## Ionisation energy, band gap and electron affinity across a set of films that contain oxygen

For 10 films that contain oxygen I calculated the ionisation energy, band gap and electron affinity with PBE, using GPAW. The results are in the table. The crystal structures had been relaxed with PBEsol before these calculations.

| crystal | crystal structure | film | ionisation energy (eV) | band gap (eV) | electron affinity (eV) |
|---|---|---|---|---|---|
| Au2O3(010) | Fdd2 | 9.6 Å | 6.0 | 0.226 | 5.81 |
| ZnO(100) | P4_2/mnm | 8.3 Å | 5.6 | 1.148 | 4.43 |
| BaO(001) | rock salt | 14.0 Å | 3.1 | 2.080 | 1.02 |
| MgZnO2(11-20) | P3m1 | 9.8 Å | 5.7 | 2.129 | 3.59 |
| HfO2(100) | P4_2/nmc | 5.4 Å | 4.6 | 2.540 | 2.04 |
| TiO2(10-11) | P6_222 | 3.9 Å | 7.3 | 2.599 | 4.68 |
| BaLaHfBiO6(001) | – | 9 Å, Bi at the surface | 5.2 | 2.809 | 2.43 |
| TiGeO4(100) | Pmn2_1 | 5.8 Å | 7.9 | 2.975 | 4.94 |
| HfTiO4(100) | C2 | 7.3 Å | 7.7 | 3.199 | 4.45 |
| SiO2(110) | rutile | 5.9 Å | 8.0 | 4.110 | 3.87 |

There was a general tendency for a higher ionisation energy to go with a larger electron affinity. This did not hold for SiO2(110) compared with Au2O3(010). With a higher ionisation energy of 8.0 eV against 6.0 eV, SiO2(110) still had a smaller electron affinity, 3.87 eV against 5.81 eV.